Gathered in the table are 15 crystals of space group Pmm2, together with their minimum direct gaps as calculated with GPAW 26.7.0 using HSE06@PBE. The crystal structures used here had previously been relaxed with LDA. Unlike the other entries, the mean atomic mass is taken from the formula rather than from the calculations.

```json
[
  {"crystal": "ZrHf3O8", "mean atomic mass (u)": 62.89, "minimum direct gap (eV)": 6.530},
  {"crystal": "Zr3HfO8", "mean atomic mass (u)": 48.35, "minimum direct gap (eV)": 6.311},
  {"crystal": "BaZr2PbO6", "mean atomic mass (u)": 62.30, "minimum direct gap (eV)": 4.963},
  {"crystal": "SrZr2PbO6", "mean atomic mass (u)": 57.33, "minimum direct gap (eV)": 4.856},
  {"crystal": "CaZr2PbO6", "mean atomic mass (u)": 52.57, "minimum direct gap (eV)": 4.685},
  {"crystal": "Ta2O5", "mean atomic mass (u)": 63.13, "minimum direct gap (eV)": 4.475},
  {"crystal": "Zr3GeO8", "mean atomic mass (u)": 39.52, "minimum direct gap (eV)": 3.798},
  {"crystal": "Cs2MgPbBr6", "mean atomic mass (u)": 97.67, "minimum direct gap (eV)": 2.571},
  {"crystal": "Cs2ZnPbBr6", "mean atomic mass (u)": 101.78, "minimum direct gap (eV)": 2.533},
  {"crystal": "Zr2SnPbO6", "mean atomic mass (u)": 60.44, "minimum direct gap (eV)": 2.495},
  {"crystal": "Cs2CdPbBr6", "mean atomic mass (u)": 106.49, "minimum direct gap (eV)": 2.385},
  {"crystal": "Al4AsP3", "mean atomic mass (u)": 34.47, "minimum direct gap (eV)": 2.128},
  {"crystal": "AlGaIn2As2P2", "mean atomic mass (u)": 67.27, "minimum direct gap (eV)": 1.659},
  {"crystal": "Al6Sb2As3P", "mean atomic mass (u)": 55.10, "minimum direct gap (eV)": 1.469},
  {"crystal": "In4AsP3", "mean atomic mass (u)": 78.39, "minimum direct gap (eV)": 1.176}
]
```

No consistent connection between the minimum direct gap and the mean atomic mass emerges from these data. The largest minimum direct gap in the set belongs to ZrHf3O8 (6.530 eV), and the smallest to In4AsP3 (1.176 eV). The minimum direct gap climbs at each step through CaZr2PbO6 4.685 eV, SrZr2PbO6 4.856 eV, BaZr2PbO6 4.963 eV, a series in which only one element moves down its group.